The following table gives calculated values for 8 point defects in crystals that contain arsenic: the substitution energy, distance to the site's neighbours and change in volume per atom, obtained with LDA in Quantum ESPRESSO.

| crystal | crystal structure | defect | substitution energy (eV) | mean distance to neighbours (Å) | change in volume (%) |
|---|---|---|---|---|---|
| Al4Ga2As5P | P3m1 | Ge-doped, cell of 36 atoms | 1.761 | 2.411 | 0.1 |
| GaAl3As4 | R3m | Cd-doped, cell of 32 atoms | 1.545 | 2.555 | 0.9 |
| GaIn2AsP2 | P3m1 | Pb-doped, cell of 24 atoms | 1.527 | 2.699 | 3.6 |
| AlGaIn2As4 | R3m | Hg-doped, cell of 32 atoms | 1.200 | 2.575 | 0.9 |
| GaIn5As3P3 | P3m1 | Ge-doped, cell of 48 atoms | 0.983 | 2.429 | -0.5 |
| Al2InAsN2 | I-4m2 | Fe-doped, cell of 30 atoms | 0.855 | 2.020 | -2.6 |
| Al2SbAs | R3m | Zn-doped, cell of 28 atoms | 0.698 | 2.498 | -0.7 |
| Al2AsP | P-4m2 | Se-doped, cell of 32 atoms | 0.186 | 2.515 | -0.3 |

Crystals with a larger change in volume per atom tend to have a larger distance to the site's neighbours as well, though not without exception. Compare Ge-doped Al4Ga2As5P with Zn-doped Al2SbAs: the change in volume per atom is larger for Ge-doped Al4Ga2As5P (0.1 %) than for Zn-doped Al2SbAs (-0.7 %), while the distance to the site's neighbours of Ge-doped Al4Ga2As5P (2.411 Å) is smaller than that of Zn-doped Al2SbAs (2.498 Å). This is an exception to the tendency. A mean change in volume per atom of 1.0 % is found for the 5 crystals that contain gallium, against -1.2 % for the remaining ones. The energies are for neutral defects, where atoms are exchanged with the pure elements.